**Exercise: defect formation energy, outward shift of the neighbours and maximum shift of a host atom for a set of zirconium vacancies**

For this exercise we take 11 zirconium vacancies and tabulate their defect formation energy, outward shift of the neighbours and maximum shift of a host atom. Every value was calculated with PET-OMat-S, using UPET 0.3.1.

\begin{tabular}{lrrrrr}
\hline
crystal & crystal structure & defect & defect formation energy (eV) & mean outward shift of neighbours (Å) & max. shift of a host atom (Å) \\
\hline
Zr3HfO8 & P1 & Zr vacancy (site 3 of 3), cell of 35 atoms & 16.2 & 0.20 & 0.62 \\
Ba2ZrTiO6 & Fm-3m & Zr vacancy, cell of 39 atoms & 14.6 & 0.12 & 0.14 \\
Zr3TaC4 & R-3m & Zr vacancy (site 2 of 2), cell of 31 atoms & 8.4 & 0.08 & 0.09 \\
Zr3N4 & Fd-3m & Zr vacancy (6-fold site), cell of 27 atoms & 7.0 & 0.23 & 0.24 \\
ZrTa2C3 & P-3m1 & Zr vacancy, cell of 23 atoms & 5.6 & 0.04 & 0.07 \\
Zr4HfC2N3 & Cm & Zr vacancy (site 3 of 4), cell of 29 atoms & 4.4 & 0.10 & 0.12 \\
Zr6CN5 & Cmmm & Zr vacancy (site 3 of 4), cell of 23 atoms & 4.2 & 0.08 & 0.09 \\
Zr2CS & P6\_3/mmc & Zr vacancy, cell of 31 atoms & 4.2 & 0.11 & 0.11 \\
Zr2HfTiN4 & Pmm2 & Zr vacancy (site 2 of 2), cell of 31 atoms & 3.0 & 0.03 & 0.11 \\
Zr3NbN4 & I4/mmm & Zr vacancy (site 2 of 3), cell of 31 atoms & 2.9 & 0.04 & 0.12 \\
Zr4H7O & P-43m & Zr vacancy, cell of 23 atoms & 2.7 & 0.06 & 0.07 \\
\hline
\end{tabular}

Of the crystals listed, 3 contain hafnium. Their mean maximum shift of a host atom is 0.28 Å, against 0.12 Å for the others. Crystals with a larger maximum shift of a host atom tend, on the whole, to have a larger outward shift of the neighbours as well. This does not hold for every pair. Although the maximum shift of a host atom of the Zr vacancy in Zr2HfTiN4 (0.11 Å) is larger than that of the Zr vacancy in Zr4H7O (0.07 Å), the outward shift of the neighbours of the Zr vacancy in Zr2HfTiN4 is smaller: 0.03 Å against 0.06 Å. Each defect is neutral, and its energy is given for atoms exchanged with the pure elements.